**Computed density and volume per atom for crystals that contain silicon**

Using VASP at the PBEsol level, we calculated the density and volume per atom of 13 crystals that contain silicon. The table summarizes the results. Unlike the other columns, the mean atomic mass comes directly from the formula, not from the calculations.

\begin{tabular}{lrrrr}
\hline
crystal & structure & mean atomic mass (u) & density (g/cm³) & volume per atom (Å³) \\
\hline
SiO2 & Cmcm & 20.03 & 1.859 & 17.9 \\
MgSi & Pnma & 26.20 & 2.279 & 19.1 \\
Si3Ge & R-3m & 39.22 & 3.154 & 20.6 \\
SiC & I-4m2 & 20.05 & 3.240 & 10.3 \\
SrSi & Cmcm & 57.85 & 3.583 & 26.8 \\
MnSi & zinc blende & 41.51 & 3.653 & 18.9 \\
SiGe & P4\_122 & 50.36 & 3.928 & 21.3 \\
SiGe & P-6m2 & 50.36 & 3.935 & 21.3 \\
Si3Ge5 & Cmm2 & 55.93 & 4.291 & 21.6 \\
Si3Ge5 & P1 & 55.93 & 4.297 & 21.6 \\
NiSi2 & fluorite & 38.29 & 4.872 & 13.1 \\
Ni5Si7 & P-43m & 40.84 & 5.315 & 12.8 \\
NiSi & P2\_13 & 43.39 & 6.450 & 11.2 \\
\hline
\end{tabular}

The largest volume per atom belongs to SrSi (26.8 Å³), the smallest to SiC (10.3 Å³). A higher mean atomic mass mostly goes with a larger volume per atom. NiSi departs from this trend: its mean atomic mass of 43.39 u exceeds the 26.20 u of MgSi, yet its volume per atom of 11.2 Å³ is smaller than the 19.1 Å³ of MgSi. SiO2 (mean atomic mass 20.03 u, volume per atom 17.9 Å³) and SiC (mean atomic mass 20.05 u, volume per atom 10.3 Å³) match in mean atomic mass but not in volume per atom. Crystals that contain nickel, 3 in number, average 12.4 Å³ in volume per atom, while the rest average 19.9 Å³.